**Crystals of space group C2/c: mean nearest-neighbour distance, density and band gap**

For 8 crystals of space group C2/c, the mean nearest-neighbour distance, density and band gap were calculated at the LDA level using GPAW 26.7.0. The results are collected in the following table. The mean atomic mass column is derived from the formula of each crystal, not calculated. LDA usually gives volumes slightly smaller than measured, and therefore densities slightly too high.

| crystal | mean atomic mass (u) | mean nearest-neighbour distance (Å) | density (g/cm³) | band gap (eV) |
|---|---|---|---|---|
| K2Sn2Se5 | 79 | 2.691 | 4.69 | 0.828 |
| RhRu2 | 102 | 2.614 | 12.90 | 0.000 |
| TiSiGe | 50 | 2.543 | 5.74 | 0.000 |
| NiAs2 | 70 | 2.263 | 6.95 | 0.290 |
| Ta3WC4 | 97 | 2.177 | 15.25 | 0.000 |
| Li3HF2 | 10 | 1.974 | 2.13 | 6.104 |
| Co4B3 | 38 | 1.931 | 8.09 | 0.000 |
| CaC2 | 21 | 1.673 | 2.37 | 1.618 |

As a rule, though not without exception, a crystal with a larger band gap has a lower density. An exception: NiAs2 has a larger band gap than TiSiGe (0.290 eV and 0.000 eV), but the density of NiAs2, 6.95 g/cm³, is higher than that of TiSiGe, 5.74 g/cm³.